### A table of maximum gap near the Fermi level and distance to the site's neighbours for point defects in crystals that contain sulfur

Each row of the table below is one of 8 point defects in crystals that contain sulfur. The columns give the maximum gap near the Fermi level and distance to the site's neighbours, which we calculated with PW91 in SIESTA.

```
crystal,crystal structure,defect,max. gap near the Fermi level (eV),mean distance to neighbours (Å)
ZnS,Imm2,"25% P, +0.75% biaxial strain in the (110) plane",2.19,2.3273
Zn8SeS7,Pm,6.25% Al,1.74,2.3446
CdZnS2,P3m1,"Al-doped, cell of 36 atoms",1.42,2.3801
Zn2SeS,Pmn2_1,12.5% As,1.29,2.4324
MgZn2Cd3S6,P3m1,"Ag-doped, cell of 36 atoms",1.28,2.4980
Zn2HgS3,P6_3mc,"In-doped, cell of 36 atoms",0.53,2.5870
Cd2SeS,P3m1,16.7% Ag,0.24,2.6379
CdPb3S4,Pmmm,8.33% Sb,0.30,2.8579
```

Of all the crystals, CdPb3S4 with 8.33% Sb had the largest distance to the site's neighbours (2.8579 Å), while ZnS with 25% P had the smallest (2.3273 Å). The distance to the site's neighbours and the maximum gap near the Fermi level tended to move in opposite directions. Crystals whose distance to the site's neighbours was larger mostly had a maximum gap near the Fermi level that was smaller. The trend breaks for CdPb3S4 with 8.33% Sb and Cd2SeS with 16.7% Ag. Although the distance to the site's neighbours of CdPb3S4 with 8.33% Sb is larger (2.8579 Å, compared with 2.6379 Å for Cd2SeS with 16.7% Ag), the maximum gap near the Fermi level of CdPb3S4 with 8.33% Sb is larger (0.30 eV, compared with 0.24 eV).